**Crystals of space group Cm: formation energy and band gap**

Calculations with r2SCAN+D3(BJ) in VASP 6.6.1 gave the formation energy and band gap listed here. The table holds 8 crystals of space group Cm. Note on the mass column: it is taken from the formula, not from the calculations. These calculations do not show whether all of these crystals can be made. Some exist only on paper.

```
crystal      mean atomic mass (u)  formation energy (eV/atom)  band gap (eV)
GaSb3Te2Se4                100.61                     −0.2569           0.30
AlB7N8                      13.42                     −1.2563           2.22
WMo3SeS7                    64.59                     −0.9983           0.98
Sb4Te3Se2S                 105.98                     −0.2229           0.25
Sb6Te4Se4S                 105.93                     −0.2246           0.37
GaAlN2                      31.18                     −1.2257           3.60
Bi2Sb2Te5S                 133.15                     −0.2258           0.36
Sc4Bi2Te8Se                113.17                     −1.0499           0.85
```

As a rule, a larger band gap comes with a lower formation energy. The rule is not strict. Sb6Te4Se4S and GaSb3Te2Se4 are one exception. The band gap of Sb6Te4Se4S is larger (0.37 eV against 0.30 eV). But its formation energy is higher (−0.2246 eV/atom against −0.2569 eV/atom). The band gap ranges from 0.25 eV for Sb4Te3Se2S to 3.60 eV for GaAlN2. Group the crystals. 5 of them contain tellurium, with a mean band gap of 0.43 eV. The others give a mean of 2.27 eV.